## The densities of states near the Fermi level of crystals of two elements

Using CP2K 2026.2 and PBE, I worked out the densities of states near the Fermi level of 13 crystals of two elements. The results are gathered in the table. The structures themselves come from an earlier relaxation with PBEsol. The mean atomic mass is not a result of the calculations. I read it off the formula.

```
crystal  structure  mean atomic mass (u)  DOS within 0.2 eV of the Fermi level (states/eV per atom)
Hf2Pd       I4/mmm                 154.5                                                      0.587
WMo           Cmme                 139.9                                                      0.556
In4Au         C2/m                 131.2                                                      0.392
Zr2Te3         R-3                 113.0                                                      0.464
Cu3Pt       P4/mmm                  96.4                                                      0.341
ZrGe2         Cmcm                  78.8                                                      0.245
ScAg     CsCl type                  76.4                                                      0.816
MoP       P6_3/mmc                  63.5                                                      0.420
NiCu3        P-6m2                  62.3                                                      0.506
Ti5Nb         Pmm2                  55.4                                                      1.200
MoN       P6_3/mmc                  55.0                                                      0.370
Ru2O3         R-3c                  50.0                                                      0.645
ScH2      fluorite                  15.7                                                      0.231
```

In this table I find no clear connection between the mean atomic mass and the density of states near the Fermi level. Of all the crystals in the table, Ti5Nb has the highest density of states near the Fermi level, 1.200 states/eV per atom. The lowest density of states near the Fermi level, 0.231 states/eV per atom, belongs to ScH2.